# Properties of point defects in crystals that contain antimony: maximum shift of a host atom, maximum gap near the Fermi level and outward shift of the neighbours

This table contains maximum shift of a host atom, maximum gap near the Fermi level and outward shift of the neighbours of 10 point defects in crystals that contain antimony, computed at the PBEsol level with VASP 6.6.1.

```
crystal	crystal structure	defect	max. shift of a host atom (Å)	max. gap near the Fermi level (eV)	mean outward shift of neighbours (Å)
Sb3AsSe3	R3m	Sb-on-Se antisite, cell of 28 atoms	0.302	0.24	0.09
ScNiSb	half-Heusler	Sc vacancy, cell of 23 atoms	0.050	0.34	0.02
Sb2Se3	–	Se-on-Sb antisite (6-fold site), sheet, cell of 30 atoms	0.218	0.39	-0.17
InAlSb2	I-42d	In vacancy, cell of 31 atoms	0.360	0.48	-0.35
B2SbAs	R3m	B vacancy (next to 3 As and 1 Sb), cell of 27 atoms	0.248	0.59	-0.03
Al2SbAs	R3m	Al vacancy (next to 3 As and 1 Sb), cell of 27 atoms	0.534	0.74	-0.22
Al4SbAs2P	Pm	P-on-Sb antisite, cell of 32 atoms	0.214	0.80	-0.21
K3Au3Sb2	R-3m	Sb vacancy, cell of 31 atoms	0.408	0.84	0.12
Al4SbAs3	Pmm2	As-on-Sb antisite, cell of 32 atoms	0.145	0.90	-0.14
SrSb2O6	P-31m	O vacancy, cell of 26 atoms	0.174	1.64	-0.06
```

The O vacancy in SrSb2O6 shows the largest maximum gap near the Fermi level of the table and the Sb-on-Se antisite in Sb3AsSe3 the smallest. Across the table, the outward shift of the neighbours shows no clear dependence on the maximum gap near the Fermi level.